## Data on point defects in crystals that contain magnesium: defect formation energy and gap between filled and empty levels

For 8 point defects in crystals that contain magnesium, the defect formation energy and gap between filled and empty levels given here were obtained from PBEsol calculations carried out with GPAW.

```
crystal    crystal structure                                               defect  defect formation energy (eV)  gap between filled and empty levels (eV)
MgSc2Se4              spinel                         Sc vacancy, cell of 27 atoms                         6.693                                     0.000
MgZn2O3                I-4m2                         Zn vacancy, cell of 29 atoms                         5.872                                     0.000
MgZn2BeS4                R3m  S vacancy (next to 3 Be and 1 Mg), cell of 31 atoms                         4.625                                     0.887
MgZnGe2O6                 R3                    Zn interstitial, cell of 41 atoms                         4.487                                     0.970
MgZn3O4                   Pm            O vacancy (site 1 of 4), cell of 31 atoms                         3.839                                     2.176
MgSiAs2                I-42d                  Si-on-Mg antisite, cell of 32 atoms                         2.462                                     0.000
MgZn2SeS2               P3m1                    Se interstitial, cell of 25 atoms                         2.148                                     1.583
MgCuP                   Pnma                   Cu-on-P antisite, cell of 24 atoms                         1.881                                     0.000
```

Among the entries, the Sc vacancy in MgSc2Se4 has the highest defect formation energy at 6.693 eV, while the Cu-on-P antisite in MgCuP has the lowest, at 1.881 eV. No evident connection between the gap between filled and empty levels and the defect formation energy emerges from these data. All defects considered here are neutral, with energies given for atoms exchanged with the pure elements.